## Results for crystals that contain copper: Poisson's ratio and minimum optical phonon frequency

Below are calculated values for 11 crystals that contain copper. The table gives the Poisson's ratio and minimum optical phonon frequency, computed with MEAM in LAMMPS 22 Jul 2025. The formula alone gives the mean atomic mass. No calculation was needed for it.

```
crystal  structure  Poisson's ratio  mean atomic mass (u)  min. optical phonon at Γ (cm⁻¹)
Co2Cu         C2/m            0.322                 60.47                              130
CoCu        P4/nmm            0.325                 61.24                              132
CoCu       WC type            0.354                 61.24                              129
CoCu3         Cmcm            0.333                 62.39                              115
CoCu3         Pmmm            0.335                 62.39                              116
CoCu4         C2/m            0.343                 62.62                              133
CoCu5         P2/m            0.341                 62.78                              102
NiCu6         C2/m            0.331                 62.85                              107
Cu5Pt         C2/m            0.356                 85.47                               91
Cu5Pt         P2/m            0.359                 85.47                               73
Cu2Pd5        C2/m            0.386                 94.17                               88
```

Cu2Pd5 has the highest Poisson's ratio in the table, 0.386. Co2Cu has the lowest, 0.322. As a tendency, the mean atomic mass is higher in crystals whose Poisson's ratio is higher. CoCu (WC type) and NiCu6 break the tendency. With 0.354, CoCu (WC type) has a higher Poisson's ratio than NiCu6, which has 0.331. Yet the mean atomic mass of CoCu (WC type), 61.24 u, is lower than that of NiCu6, 62.85 u.